Here we compare 19 crystals of two elements in terms of their density and mean nearest-neighbour distance. The values were computed with PBEsol, using VASP 6.6.1. The mean atomic mass column needs no calculation, since it is fixed by the formula of each crystal.

| crystal | density (g/cm³) | mean nearest-neighbour distance (Å) | mean atomic mass (u) |
|---|---|---|---|
| SbAs (P2_1/m) | 6.260 | 2.660 | 98.34 |
| CdTe (P6_222) | 6.563 | 2.837 | 120.00 |
| BaSe2 (C2/c) | 5.123 | 2.704 | 98.42 |
| GeTe2 (rutile) | 6.100 | 2.780 | 109.28 |
| TiW4 (Fmmm) | 16.567 | 2.723 | 156.65 |
| Pd2As (Cmc2_1) | 10.529 | 2.514 | 95.92 |
| V3N5 (Cmcm) | 4.493 | 1.842 | 27.86 |
| SnAs (zinc blende) | 5.045 | 2.746 | 96.82 |
| In3Ni (Immm) | 8.155 | 2.688 | 100.79 |
| SrEu (Cmmm) | 4.471 | 3.862 | 119.79 |
| ZrAl3 (I4/mmm) | 4.187 | 2.820 | 43.04 |
| ZnS (NiAs type) | 5.047 | 2.521 | 48.72 |
| Zn3As2 (P4_2/nmc) | 5.756 | 2.444 | 69.20 |
| FeRu (CsCl type) | 10.528 | 2.524 | 78.46 |
| PrPt3 (Cu3Au type) | 17.466 | 2.901 | 181.54 |
| Be3Sb2 (P-3m1) | 5.361 | 2.451 | 54.11 |
| SiGe4 (Imma) | 4.774 | 2.426 | 63.72 |
| TaOs (Imma) | 19.458 | 2.690 | 185.59 |
| Sc2Se3 (Pnma) | 5.318 | 2.725 | 65.37 |

The density is highest for TaOs (19.458 g/cm³) and lowest for ZrAl3 (4.187 g/cm³). The mean atomic mass and the density broadly go together: where the mean atomic mass is higher, the density is usually higher as well. The tendency breaks down for SrEu and Zn3As2: SrEu has the higher mean atomic mass of the two (119.79 u against 69.20 u), yet its density (4.471 g/cm³) is lower than that of Zn3As2 (5.756 g/cm³). The volume per atom explains the result. It is 44.5 Å³ for SrEu and 20.0 Å³ for Zn3As2, and this difference more than makes up for the heavier atoms of SrEu, so SrEu has the lower density.